Results for crystals of space group Cmmm: band gaps

Calculations with PBEsol+D3 in GPAW give the band gaps listed below for 7 crystals of space group Cmmm. All calculations use crystal structures that had previously been relaxed with PBEsol. The column of mean atomic mass requires no calculation, as it is determined by the formula.

| crystal | band gap (eV) | mean atomic mass (u) |
|---|---|---|
| Mg3ZnO4 | 3.3 | 25.29 |
| SiGeO4 | 3.0 | 27.45 |
| Mg3ZnS2O2 | 2.2 | 29.30 |
| Mg3ZnS4 | 1.2 | 33.32 |
| GaCuCl4 | 0.2 | 45.84 |
| Ba3CaSi8 | 0.0 | 56.40 |
| Ba3SrSi8 | 0.0 | 60.36 |

Averaged over the 3 crystals that contain oxygen, the band gap is 2.8 eV. For the remaining crystals the mean is 0.3 eV. Crystals with a larger band gap tend to have a lower mean atomic mass.